### Crystals that contain cadmium: band gaps from calculations

For 8 crystals that contain cadmium we calculated the band gaps with r2SCAN in Quantum ESPRESSO, and the table collects the results. These calculations use structures that were relaxed with a different method, PBEsol. We didn't compute the mean atomic mass. It is set by the formula of each crystal.

| crystal | mean atomic mass (u) | band gap (eV) |
|---|---|---|
| CdS (P3m1) | 72.23 | 1.45 |
| CdS (NiAs type) | 72.23 | 1.16 |
| Cd4HgS5 (P3m1) | 81.05 | 0.80 |
| Cd2HgS3 (P3m1) | 86.93 | 0.64 |
| CdS (rock salt) | 72.23 | 0.59 |
| CdB (P6_3/mmc) | 61.61 | 0.00 |
| LiCdB2 (P-6m2) | 35.24 | 0.00 |
| CdCuO2 (P-4m2) | 51.99 | 0.00 |

If we split the table, the 5 crystals that contain sulfur average 0.93 eV in band gap, and the others average 0.00 eV. As a rough pattern, crystals with a larger band gap also tend to have a higher mean atomic mass, though not every pair follows it. Not every pair fits. For CdS (P3m1) the band gap is 1.45 eV and for Cd2HgS3 it is 0.64 eV, so CdS (P3m1) is ahead there. Its mean atomic mass, however, is lower: 72.23 u for CdS (P3m1), 86.93 u for Cd2HgS3.